**Crystals of space group I4/mmm: calculated density of states near the Fermi level and formation energy**

The values in the table were obtained from PBEsol calculations in Quantum ESPRESSO 7.5 and cover the density of states near the Fermi level and formation energy of 7 crystals of space group I4/mmm. No calculation was needed for the mean atomic mass, which followed from the formula.

\begin{tabular}{lrrr}
\hline
crystal & mean atomic mass (u) & DOS within 0.2 eV of the Fermi level (states/eV per atom) & formation energy (eV/atom) \\
\hline
Zr4HfC2N3 & 60.9 & 0.259 & -1.5982 \\
BaIn4 & 119.3 & 0.275 & -0.3936 \\
Zr4CrC2N3 & 48.3 & 0.290 & -1.2644 \\
Hf2Nb3N5 & 70.6 & 0.397 & -1.5272 \\
BaMn2Pb2 & 132.3 & 0.411 & 0.0564 \\
MnAgGe & 78.5 & 0.413 & 0.1772 \\
V4Zn5 & 59.0 & 0.678 & -0.0587 \\
\hline
\end{tabular}

The highest density of states near the Fermi level in the table was found for V4Zn5 (0.678 states/eV per atom), the lowest density of states near the Fermi level for Zr4HfC2N3 (0.259 states/eV per atom). The density of states near the Fermi level and the formation energy mostly rose together: crystals with a higher density of states near the Fermi level generally showed a higher formation energy. Hf2Nb3N5 did not follow this tendency. Its density of states near the Fermi level was higher than that of BaIn4 (0.397 states/eV per atom against 0.275 states/eV per atom), yet its formation energy was lower, at -1.5272 eV/atom against -0.3936 eV/atom. The 3 crystals that contain nitrogen had a mean density of states near the Fermi level of 0.315 states/eV per atom, against 0.444 states/eV per atom for the remaining crystals.